The following 9 films that contain zinc are shown with ionisation energy, minimum direct gap and electron affinity. The calculations used HSE06@PBE and were run in GPAW 26.7.0. Before these calculations, all crystal structures had been relaxed with r2SCAN.

| crystal | crystal structure | film | ionisation energy (eV) | minimum direct gap (eV) | electron affinity (eV) |
|---|---|---|---|---|---|
| CaZnF4(001) | I4_1/a | 11.0 Å | 10.298 | 7.5 | 2.81 |
| ZnSnO3(0001) | R-3 | 9.4 Å | 8.188 | 3.9 | 4.33 |
| ZnGa2S4(101) | I-42m | 18.6 Å | 7.069 | 3.0 | 4.06 |
| MgZn4S5(100) | Imm2 | 5.7 Å | 6.848 | 3.7 | 3.11 |
| ZnSiN2(100) | Pna2_1 | 5.2 Å | 6.439 | 3.8 | 2.87 |
| ZnCd2SeS2(100) | I-4m2 | 4.1 Å | 6.292 | 2.9 | 3.42 |
| ZnPbS2(11-20) | R3m | 7.8 Å | 5.700 | 2.7 | 3.23 |
| CaZn2P2(10-11) | P-3m1 | 12.3 Å | 5.312 | 1.8 | 3.47 |
| SrCaZn4P4(010) | C2/m | 6.0 Å | 4.537 | 1.6 | 2.99 |

The electron affinity ranges from 2.81 eV for CaZnF4(001) to 4.33 eV for ZnSnO3(0001). The electron affinity and the minimum direct gap show no clear relation here.